### Density and lattice parameter a of crystals of the CsCl type

What follows are the calculated density and lattice parameter a of 11 crystals of the CsCl type. The method was PW91, and the program was SIESTA. No calculation was needed for the mean atomic mass. The chemical formula fixes it.

| crystal | density (g/cm³) | mean atomic mass (u) | a (Å) |
|---|---|---|---|
| NaF | 3.0 | 21 | 2.8509 |
| AlNi | 5.9 | 43 | 2.8954 |
| ZnCu | 8.5 | 64 | 2.9371 |
| NiPt | 15.8 | 127 | 2.9899 |
| AlRh | 7.9 | 65 | 3.0117 |
| TiIr | 13.2 | 120 | 3.1176 |
| LiAu | 11.1 | 102 | 3.1245 |
| TiZn | 6.1 | 57 | 3.1325 |
| NaCl | 2.3 | 29 | 3.4810 |
| NaBr | 3.4 | 51 | 3.7002 |
| NaI | 3.8 | 75 | 4.0258 |

At the top of the lattice parameter a scale sits NaI, with 4.0258 Å. At the bottom sits NaF, with 2.8509 Å. In this table, the lattice parameter a and the density show no clear relation. Moving one element down its group yields the series NaF 2.8509 Å, NaCl 3.4810 Å, NaBr 3.7002 Å, NaI 4.0258 Å. The lattice parameter a goes up every time. Split the table in two. The 4 crystals that contain sodium average 3.5145 Å in lattice parameter a, and the remaining ones average 3.0298 Å.